For 11 crystals that contain barium, we calculated the mean nearest-neighbour distance and formation energy with PBE in GPAW 26.7.0, and the results are listed in the table. Unlike the other columns, the mean atomic mass needs no calculation, since the formula alone fixes it.

| crystal | mean atomic mass (u) | mean nearest-neighbour distance (Å) | formation energy (eV/atom) |
|---|---|---|---|
| BaSrPb6 (Fm-3m) | 183.52 | 3.60 | −0.37 |
| Ba2MgCl6 (P-3m1) | 56.85 | 2.87 | −2.25 |
| BaCaGa4 (Pmmm) | 76.05 | 2.83 | −0.45 |
| BaSrCl2F2 (R-3m) | 55.64 | 2.82 | −3.03 |
| Ba2BiSbS6 (C2/m) | 79.78 | 2.69 | −0.93 |
| BaSrHfNbO6 (F-43m) | 59.23 | 2.22 | −3.04 |
| Ba2TiSnO6 (P4/mmm) | 53.72 | 2.19 | −2.61 |
| Ba2ZnSeO6 (Fm-3m) | 51.50 | 2.10 | −1.67 |
| BaSrTi2O6 (Pm) | 41.67 | 2.06 | −3.09 |
| BaC2 (C2/c) | 53.78 | 1.83 | −0.02 |
| BaBPF10 (P-62m) | 28.39 | 1.63 | −3.03 |

If we sort the table by mean nearest-neighbour distance, BaSrPb6 comes out on top with 3.60 Å and BaBPF10 at the bottom with 1.63 Å. On the whole, mean atomic mass and mean nearest-neighbour distance move in the same direction here. Crystals with a higher mean atomic mass mostly show a larger mean nearest-neighbour distance. A counterexample is Ba2BiSbS6, which has a higher mean atomic mass than Ba2MgCl6 (79.78 u against 56.85 u) and still a mean nearest-neighbour distance that is smaller (2.69 Å against 2.87 Å).